This table gives calculated values of the formation energy, effective hole mass and density for 10 crystals that contain nickel, with every calculation done in the unnamed code at the r2SCAN+rVV10 level.

```
crystal          structure  formation energy (eV/atom)  hole mass (mₑ)  density (g/cm³)
TiZn2Ni2SiO8          Imm2                      -2.175             1.5              5.4
SrNiO3              P6_3mc                      -2.000             3.8              5.5
Y4NiPt3Sb4           P-43m                      -1.257             0.1              9.0
NiO2             CdI2 type                      -0.929             3.4              5.2
Rb4Ni3Pd3S8             C2                      -0.918             2.5              4.4
Zr3TiNi4Ge4          P-43m                      -0.828             0.6              7.3
HfNiGe        half-Heusler                      -0.812             0.5             10.5
ZrTi3Ni4Ge4          P-43m                      -0.772             0.7              6.9
TiNiGe        half-Heusler                      -0.764             0.8              6.8
LaNiBi        half-Heusler                      -0.764             0.2              9.1
```

Crystals with a larger effective hole mass tend to have a lower density, although this is a general tendency and not a strict rule. An example that breaks the trend is SrNiO3, whose effective hole mass of 3.8 mₑ is larger than the 2.5 mₑ of Rb4Ni3Pd3S8, but whose density of 5.5 g/cm³ is higher than the 4.4 g/cm³ of Rb4Ni3Pd3S8. The crystals HfNiGe and Y4NiPt3Sb4 break the pattern as well, since HfNiGe combines the larger effective hole mass of the two (0.5 mₑ vs. 0.1 mₑ) with a higher density (10.5 g/cm³ vs. 9.0 g/cm³). The mean effective hole mass of the other crystals is 0.8 mₑ, while the 3 that contain oxygen reach a mean of 2.9 mₑ. The effective hole mass ranges from 0.1 mₑ for Y4NiPt3Sb4, which has the smallest effective hole mass, up to 3.8 mₑ for SrNiO3, which has the largest effective hole mass.